The data set covers 11 crystals that contain titanium. Their elastic constant C11 and maximum zone-centre phonon frequency without LO shift are computed values, from LDA calculations run in SIESTA 5.4.2.

\begin{tabular}{lrrr}
\hline
crystal & structure & C11 (GPa) & max. phonon at Γ, no LO shift (cm⁻¹) \\
\hline
TiSnBr6 & Fm-3m & 79 & 223.4 \\
TiSnH6 & Fm-3m & 125 & 1673.9 \\
Ti3Pb2S2 & R-3m & 143 & 447.5 \\
ZrTiS4 & P-3m1 & 148 & 370.3 \\
TiSnF6 & Fm-3m & 161 & 641.0 \\
TiWSi2 & P-6m2 & 245 & 432.1 \\
TiNiGe & half-Heusler & 279 & 295.6 \\
TiBiO3 & cubic perovskite & 337 & 564.0 \\
Sr2TiIrO6 & P4/mmm & 341 & 829.4 \\
Sr2TiNbO6 & P4/mmm & 350 & 785.5 \\
TiMnIrGe & F-43m & 414 & 251.3 \\
\hline
\end{tabular}

The highest elastic constant C11 in the table belongs to TiMnIrGe (414 GPa), and the lowest to TiSnBr6 (79 GPa). No consistent link between maximum zone-centre phonon frequency without LO shift and elastic constant C11 is apparent in these data. The mean elastic constant C11 is 122 GPa for the 3 crystals that contain tin and 282 GPa for those that do not.